**Results for crystals of space group Pnma: maximum atomic spin moment and mean nearest-neighbour distance**

For 7 crystals of space group Pnma, the maximum atomic spin moment and mean nearest-neighbour distance were calculated with r2SCAN using VASP 6.6.1, and the results are collected in the table below. Unlike the other columns, the mean atomic mass requires no calculation, as it is fixed by the formula.

<table>
<tr><th>crystal</th><th>max. spin moment of an atom (μB)</th><th>mean atomic mass (u)</th><th>mean nearest-neighbour distance (Å)</th></tr>
<tr><td>CrHO2</td><td>2.91</td><td>21.3</td><td>1.39</td></tr>
<tr><td>MnHO2</td><td>3.78</td><td>22.0</td><td>1.39</td></tr>
<tr><td>MnSeO3</td><td>4.57</td><td>36.4</td><td>1.82</td></tr>
<tr><td>AlCo</td><td>0.98</td><td>43.0</td><td>2.45</td></tr>
<tr><td>FeP</td><td>1.22</td><td>43.4</td><td>2.22</td></tr>
<tr><td>Fe3B</td><td>2.69</td><td>44.6</td><td>2.10</td></tr>
<tr><td>SrRuO3</td><td>1.43</td><td>47.3</td><td>2.09</td></tr>
</table>

The largest maximum atomic spin moment in the table belongs to MnSeO3, at 4.57 μB, and the smallest to AlCo, at 0.98 μB. The maximum atomic spin moment and the mean nearest-neighbour distance broadly move in opposite directions: crystals with a larger maximum atomic spin moment mostly show a smaller mean nearest-neighbour distance. Compare MnSeO3 with CrHO2: the former has the larger maximum atomic spin moment, at 4.57 μB against 2.91 μB, but its mean nearest-neighbour distance of 1.82 Å is larger than the 1.39 Å of CrHO2. The 4 crystals that contain oxygen have a mean maximum atomic spin moment of 3.17 μB, compared with 1.63 μB for the rest.